### Volume per atom, density of states near the Fermi level and density of crystals that contain tin, as calculated

For 10 crystals that contain tin we calculated the volume per atom, density of states near the Fermi level and density with PBE in VASP, and the table collects the results. The column with the mean atomic mass needs no calculation at all. You can read it off the formula.

| crystal | mean atomic mass (u) | volume per atom (Å³) | DOS within 0.2 eV of the Fermi level (states/eV per atom) | density (g/cm³) |
|---|---|---|---|---|
| GeSnS4 (Cmmm) | 53 | 22.442 | 0.15 | 3.941 |
| SiGeSn2 (R3m) | 85 | 28.912 | 0.20 | 4.855 |
| TiSnSO2 (P4/mmm) | 46 | 15.394 | 0.08 | 4.976 |
| BaNi2GeSn (I4mm) | 89 | 22.367 | 0.67 | 6.623 |
| CuPdSn8 (C222) | 112 | 24.804 | 0.43 | 7.496 |
| In2Cu3Sn2 (C2/m) | 94 | 20.187 | 0.40 | 7.729 |
| LuYSn6 (P4/mmm) | 122 | 26.065 | 0.51 | 7.773 |
| NbSnPb2O6 (Fm-3m) | 72 | 14.103 | 0.43 | 8.501 |
| CuAu3Sn4 (P2/m) | 141 | 22.739 | 0.35 | 10.308 |
| Ta2Sn (P6_3/mmc) | 160 | 19.206 | 0.82 | 13.851 |

In general, a higher mean atomic mass comes with a higher density in this table, with some exceptions. Not every pair fits. For CuPdSn8 the mean atomic mass is 112 u and for NbSnPb2O6 it is 72 u, so CuPdSn8 is ahead there. Its density, however, is lower: 7.496 g/cm³ for CuPdSn8, 8.501 g/cm³ for NbSnPb2O6. You might expect CuPdSn8 to be denser than NbSnPb2O6, given its heavier atoms. But they take up more room, 24.804 Å³ per atom compared with 14.103 Å³, and since density is mean atomic mass over volume per atom, this decides it. A quick split helps here: the 3 crystals that contain germanium come to 5.140 g/cm³ in mean density, the others to 8.662 g/cm³.